This table holds calculated values of band gaps for 8 crystals that contain oxygen. The calculations used PBE0 and were run in VASP. Before these calculations, all structures were relaxed with a different method, r2SCAN. The mean atomic mass listed here is derived from the formula rather than calculated.

```
crystal             band gap (eV)  mean atomic mass (u)
ZrHf3O8 (P-4m2)             6.829                    63
HfSiO4 (P321)               6.966                    45
GaCuW2O8 (P2)               2.254                    52
ZrO2 (C2/m)                 6.784                    41
ScGe3H3O6 (R3m)             3.759                    28
Ba3HfTiO7 (I4mm)            4.034                    63
Ta2NiO6 (P4_2/mnm)          5.026                    57
In4SeSO4 (P-6m2)            0.732                    63
```

Sorting the crystals by mean atomic mass gives no recognizable pattern in the band gap. Averaged over the 3 crystals that contain hafnium, the band gap is 5.943 eV. The remaining crystals average 3.711 eV.